Here you find calculated density and mean nearest-neighbour distance for 9 crystals of space group R32. The method is PBEsol, and the program is GPAW 26.7.0. The mean atomic mass is taken from the formula. It is not a result of the calculations.

| crystal | density (g/cm³) | mean atomic mass (u) | mean nearest-neighbour distance (Å) |
|---|---|---|---|
| YAlSe3 | 4.847 | 70.6 | 2.63 |
| W5Mo3 | 15.847 | 150.9 | 2.58 |
| Nb3Cr3Ga2 | 8.328 | 71.8 | 2.49 |
| Ba3SrSi8 | 4.115 | 60.4 | 2.72 |
| Nb3Pt2Mo3 | 12.383 | 119.6 | 2.59 |
| Al3S2 | 1.999 | 29.0 | 2.37 |
| AlInO3 | 5.944 | 38.0 | 1.98 |
| CaZrCo2O6 | 5.941 | 34.5 | 1.94 |
| Au5As | 16.771 | 176.6 | 2.89 |

CaZrCo2O6 has the smallest mean nearest-neighbour distance of all entries. Au5As has the largest mean nearest-neighbour distance. Compare the mean atomic mass and mean nearest-neighbour distance columns. Mostly, where the mean atomic mass is higher, the mean nearest-neighbour distance is larger too. Compare W5Mo3 (mean atomic mass 150.9 u, mean nearest-neighbour distance 2.58 Å) with Ba3SrSi8 (mean atomic mass 60.4 u, mean nearest-neighbour distance 2.72 Å). W5Mo3 has the higher mean atomic mass, yet the smaller mean nearest-neighbour distance.